This data set holds 16 films with (100) faces that contain tin with their electron affinity and minimum direct gap, all calculated with r2SCAN using the unnamed code.

```
crystal               crystal structure                              film  electron affinity (eV)  minimum direct gap (eV)
Si3SnF(100)                           –  13 Å, H-capped, F at the surface                    5.83                      1.0
SnPb2Se3(100)                      Immm                             4.3 Å                    3.24                      1.9
Si3Sn(100)                         C2/m                   9.9 Å, H-capped                    3.63                      1.2
Sn2Te5(100)                        C2/m                            17.5 Å                    3.97                      0.9
Si2Sn(100)                         Imma                   8.1 Å, H-capped                    3.70                      0.9
GeSn2C(100)                      Pmn2_1                             3.9 Å                    3.81                      1.1
SiGe2Sn(100)                     Pmn2_1                   4.1 Å, H-capped                    2.92                      2.2
GeSn4Te5(100)                        I4                             4.9 Å                    3.91                      0.6
BeCdSn2P4(100)                      I-4                            14.2 Å                    4.69                      0.3
Sr2ZrSnO6(100)                   P4/mbm                             8.7 Å                    3.30                      2.9
Sr2HfSnO6(100)                     I4/m                             8.7 Å                    3.13                      3.1
Si3SnH(100)                           –  13 Å, H-capped, H at the surface                    3.68                      1.1
Ba2SnPbO6(100)                        –             9 Å, O at the surface                    5.24                      1.0
BeAg2SnSe4(100)                     I-4                             5.9 Å                    5.30                      0.5
Ba6Sn3Pb3Se4O14(100)                  –            9 Å, Se at the surface                    6.29                      0.2
CdSn2O3(100)                       C2/m                            13.7 Å                    2.78                      1.5
```

A larger minimum direct gap tended to go with a smaller electron affinity in this table. Si3SnF(100) and GeSn4Te5(100) did not fit this. The minimum direct gap of Si3SnF(100) was larger (1.0 eV against 0.6 eV), but its electron affinity, 5.83 eV, was larger than the 3.91 eV of GeSn4Te5(100). The electron affinity was largest for Ba6Sn3Pb3Se4O14(100) and smallest for CdSn2O3(100), with values of 6.29 eV and 2.78 eV. Of the crystals in the table, 3 contain selenium. Their mean electron affinity was 4.94 eV, against 3.89 eV for the others.